## Crystals that contain nickel: density, formation energy and mean nearest-neighbour distance

The density, formation energy and mean nearest-neighbour distance given here for 13 crystals that contain nickel are computed values. They come from SevenNet-l3i5 calculations carried out with SevenNet. The mean atomic mass is given for reference. It is obtained from the formula, not from the calculations.

```
crystal,structure,density (g/cm³),formation energy (eV/atom),mean nearest-neighbour distance (Å),mean atomic mass (u)
Fe2Co5NiPt8,I-42m,15.87,-0.09,2.562,126.61
NiIr5Si3Ge3,Imm2,12.17,-0.29,2.406,110.16
NiPtGe2,Pmc2_1,10.90,-0.41,2.430,99.76
Ni6Bi5Sb,R32,10.85,-0.08,2.642,126.57
CoNi4Ru3,P2/m,10.33,0.13,2.527,74.61
Ni7Ru,Im-3m,9.51,0.13,2.440,63.99
CoNiCu2,Cm,9.03,0.05,2.475,61.18
Ni2Cu3,R-3m,8.98,0.00,2.492,61.60
MnFeNi2,Pmmm,8.41,-0.06,2.502,57.04
Ni3PtSi4,Pm,7.76,-0.56,2.310,60.44
Ti2Al9NiPt3,R3,6.59,-0.65,2.547,65.50
Al3Ni2,P-3m1,4.77,-0.65,2.444,39.67
Mn2NiS4,spinel,4.38,-0.59,2.246,42.40
```

The density of Fe2Co5NiPt8 is the highest in this set, at 15.87 g/cm³. At the other end, Mn2NiS4 has a density of 4.38 g/cm³. The density generally increases with the mean atomic mass. This holds for most, though not necessarily all, of the crystals. The trend does not hold for Ti2Al9NiPt3 and CoNiCu2. Ti2Al9NiPt3 has a higher mean atomic mass than CoNiCu2 (65.50 u and 61.18 u). Its density of 6.59 g/cm³ is still lower than the 9.03 g/cm³ of CoNiCu2. Despite heavier atoms, Ti2Al9NiPt3 is less dense than CoNiCu2. The larger volume per atom of Ti2Al9NiPt3 is the cause. It amounts to 16.5 Å³, against 11.3 Å³ for CoNiCu2, and density is mean atomic mass over volume per atom. In mean atomic mass, Fe2Co5NiPt8 and Ni6Bi5Sb are almost the same, with 126.61 u and 126.57 u. In density, they differ markedly, with 15.87 g/cm³ and 10.85 g/cm³. The mean density is 11.74 g/cm³ for the 3 crystals that contain cobalt. It is 8.43 g/cm³ for all other crystals listed.